### Calculated lattice parameter a, product of resistivity and mean free path, Fermi velocity and c-axis Drude plasma energy for crystals of space group R-3m that contain phosphorus

9 crystals of space group R-3m that contain phosphorus. Columns: lattice parameter a, product of resistivity and mean free path, Fermi velocity and c-axis Drude plasma energy. Values calculated with r2SCAN, run in the unnamed code.

| crystal | a (Å) | resistivity × mean free path (×10⁻¹⁶ Ω m²) | mean Fermi velocity (×10⁵ m/s) | c-axis Drude plasma energy (eV) |
|---|---|---|---|---|
| Sc2PSe | 3.789 | 15.672 | 5.61 | 3.455 |
| Al2PN | 3.152 | 15.567 | 8.28 | 4.170 |
| Al2AsP | 3.622 | 16.415 | 6.89 | 4.682 |
| AlInP2 | 3.732 | 13.300 | 5.63 | 5.678 |
| Al2SbP | 3.708 | 12.258 | 8.93 | 5.752 |
| In2SbP | 3.986 | 12.313 | 7.85 | 5.802 |
| GaInP2 | 3.751 | 9.415 | 6.94 | 6.728 |
| Ga2SbP | 3.712 | 9.425 | 9.39 | 7.228 |
| InBP2 | 3.112 | 7.917 | 9.54 | 8.872 |

InBP2 has the highest c-axis Drude plasma energy in the table, 8.872 eV. Sc2PSe has the lowest, 3.455 eV. Crystals with a larger product of resistivity and mean free path mostly have a lower c-axis Drude plasma energy.

Exception: Al2AsP has the larger product of resistivity and mean free path (16.415 ×10⁻¹⁶ Ω m² vs 15.672 ×10⁻¹⁶ Ω m² for Sc2PSe), but its c-axis Drude plasma energy is higher (4.682 eV vs 3.455 eV). C-axis Drude plasma energy along the group: Al2SbP 5.752 eV, Ga2SbP 7.228 eV, In2SbP 5.802 eV. Not monotonic.